# Crystals of space group P4/mmm, calculated density and formation energy

16 crystals of space group P4/mmm. Columns: density and formation energy. Values calculated with PBE, run in VASP 6.6.1. The mean atomic mass column comes from the formula, not from the calculations.

| crystal | mean atomic mass (u) | density (g/cm³) | formation energy (eV/atom) |
|---|---|---|---|
| AlTl3 | 160.0 | 9.5 | 0.14 |
| Fe2Rh2N | 66.3 | 9.2 | 0.05 |
| HfNiGe5 | 85.8 | 8.0 | -0.01 |
| Mn2ZnPd | 70.4 | 8.0 | -0.06 |
| ZnAl3Co12 | 53.3 | 7.7 | -0.11 |
| TiGa3 | 64.3 | 6.2 | -0.15 |
| Ni3PdSi8 | 42.3 | 4.9 | -0.31 |
| TaAsP | 95.6 | 10.1 | -0.34 |
| Ti2FeRu | 63.2 | 7.6 | -0.58 |
| LaCoNiGe2 | 80.4 | 7.6 | -0.64 |
| RuSnPb2O6 | 73.0 | 9.1 | -1.12 |
| Cs2LiAlI6 | 106.1 | 4.2 | -1.17 |
| Cs2HgPbBr6 | 115.3 | 4.8 | -1.23 |
| ScTiN2 | 30.2 | 4.8 | -1.81 |
| CsTi2InO6 | 43.9 | 5.8 | -2.18 |
| LuSc2AlO6 | 38.8 | 5.3 | -2.55 |

TaAsP has the highest density in the table, 10.1 g/cm³. Cs2LiAlI6 has the lowest, 4.2 g/cm³. Where the formation energy is higher, the density is mostly higher too.

Counterexample: formation energy of TiGa3 is higher than that of RuSnPb2O6 (-0.15 eV/atom, -1.12 eV/atom), yet the density of TiGa3 is lower (6.2 g/cm³, 9.1 g/cm³). Mean density: 4.9 g/cm³ for the 3 crystals that contain caesium, 7.5 g/cm³ for the others.